Films with (001) faces that contain oxygen, with computed mean nearest-neighbour distance and minimum direct gap

For 10 films with (001) faces that contain oxygen, the mean nearest-neighbour distance and minimum direct gap were calculated with r2SCAN, using VASP, and the results are collected in the following table.

```
crystal,crystal structure,film,mean nearest-neighbour distance (Å),minimum direct gap (eV)
BaWO4(001),I4_1/a,12.5 Å,1.9484,5.000
ZrHfO4(001),P-42_1m,12.9 Å,2.0017,4.117
TaAlO4(001),P2/c,9.8 Å,1.8613,3.460
ScNbO4(001),P2/c,5.1 Å,1.8946,3.248
BaTeO3(001),P2_1/m,13.5 Å,2.0468,3.162
ZrTiO4(001),P2_1,10.3 Å,1.9697,3.070
GeO2(001),P4_12_12,7.2 Å,1.7096,2.788
BaO(001),rock salt,11.0 Å,2.5817,2.626
Al4GeO8(001),C2/m,7.6 Å,1.7785,2.543
Hf2N2O(001),C2/c,4.8 Å,1.9775,1.161
```

The minimum direct gap ranges from 1.161 eV for Hf2N2O(001) to 5.000 eV for BaWO4(001). For the crystals listed here, the mean nearest-neighbour distance cannot be predicted from the minimum direct gap in any clear way.